# Mean nearest-neighbour distance, formation energy and maximum zone-centre phonon frequency without LO shift across a set of crystals that contain gallium

The table lists the mean nearest-neighbour distance, formation energy and maximum zone-centre phonon frequency without LO shift of 16 crystals that contain gallium, all calculated with LDA in CP2K 2026.2.

| crystal | mean nearest-neighbour distance (Å) | formation energy (eV/atom) | max. phonon at Γ, no LO shift (cm⁻¹) |
|---|---|---|---|
| GaSbN2 (P3m1) | 2.0160 | 0.039 | 653.75 |
| Ga3BiSbP (P3m1) | 2.5002 | −0.100 | 339.19 |
| Ga2InSb3 (I-4m2) | 2.6622 | −0.121 | 215.04 |
| AlGa5Sb6 (P31m) | 2.6208 | −0.147 | 311.07 |
| Ga3Te4 (Fd-3m) | 2.6972 | −0.164 | 185.31 |
| Ga2SbAs (P3m1) | 2.4887 | −0.194 | 257.45 |
| Ga2PBr (R3m) | 2.4605 | −0.344 | 396.78 |
| Al2GaIn3P6 (P3m1) | 2.4089 | −0.362 | 454.84 |
| Ga2TeSe (P6_3mc) | 2.4803 | −0.420 | 295.90 |
| GaIn2Se3 (C2/m) | 2.5636 | −0.473 | 248.42 |
| Ga4TeSeS2 (Pm) | 2.3632 | −0.492 | 371.90 |
| GaAlP2 (P3m1) | 2.3428 | −0.524 | 445.32 |
| GaSe (P-6m2) | 2.4279 | −0.568 | 313.36 |
| GaCuI4 (C2/m) | 2.7719 | −0.625 | 179.39 |
| Y2GaInSe6 (P-6m2) | 2.6266 | −1.067 | 256.73 |
| GaInO3 (R3c) | 1.9700 | −1.947 | 648.40 |

On the whole, the crystals with a higher maximum zone-centre phonon frequency without LO shift are the ones with a smaller mean nearest-neighbour distance. The trend fails for Ga3BiSbP and Ga2TeSe. Ga3BiSbP leads in maximum zone-centre phonon frequency without LO shift, 339.19 cm⁻¹ to 295.90 cm⁻¹, and yet its mean nearest-neighbour distance of 2.5002 Å is larger than the 2.4803 Å of Ga2TeSe. Looking at maximum zone-centre phonon frequency without LO shift, the range runs from 179.39 cm⁻¹ for GaCuI4 up to 653.75 cm⁻¹ for GaSbN2.